# A table of volume per atom and maximum zone-centre phonon frequency without LO shift for crystals of three elements

All values in the table are calculated results: the volume per atom and maximum zone-centre phonon frequency without LO shift of 11 crystals of three elements, obtained with MACE-MPA-0 in MACE 0.3.16.

| crystal | volume per atom (Å³) | max. phonon at Γ, no LO shift (cm⁻¹) |
|---|---|---|
| GePb4C3 (Amm2) | 21.809 | 406.4 |
| Cu3Se2S (Cmcm) | 19.105 | 263.4 |
| Cu4GeP10 (R3m) | 17.320 | 395.2 |
| NbWMo2 (P2/m) | 16.357 | 238.7 |
| TiAlCu (Imma) | 14.732 | 424.5 |
| Ta2NbSi6 (C222) | 14.521 | 394.5 |
| NaCu7O4 (C2/m) | 13.966 | 646.7 |
| CaNi3C (Pm-3m) | 12.365 | 410.1 |
| MgRuO3 (C2/c) | 11.824 | 603.7 |
| GaAlN2 (P-6m2) | 10.665 | 615.5 |
| Ca2FeH6 (Fm-3m) | 9.395 | 1762.3 |

In general, the maximum zone-centre phonon frequency without LO shift goes down as the volume per atom goes up, although not in every case. GePb4C3 and NbWMo2 depart from this pattern. The volume per atom is larger for GePb4C3 (21.809 Å³) than for NbWMo2 (16.357 Å³), yet the maximum zone-centre phonon frequency without LO shift of GePb4C3, at 406.4 cm⁻¹, is higher than the 238.7 cm⁻¹ found for NbWMo2. NaCu7O4 compared with MgRuO3 does not follow the tendency either. With 13.966 Å³ against 11.824 Å³, NaCu7O4 has the larger volume per atom, yet NaCu7O4 has a maximum zone-centre phonon frequency without LO shift of 646.7 cm⁻¹, which is higher than the 603.7 cm⁻¹ we got for MgRuO3.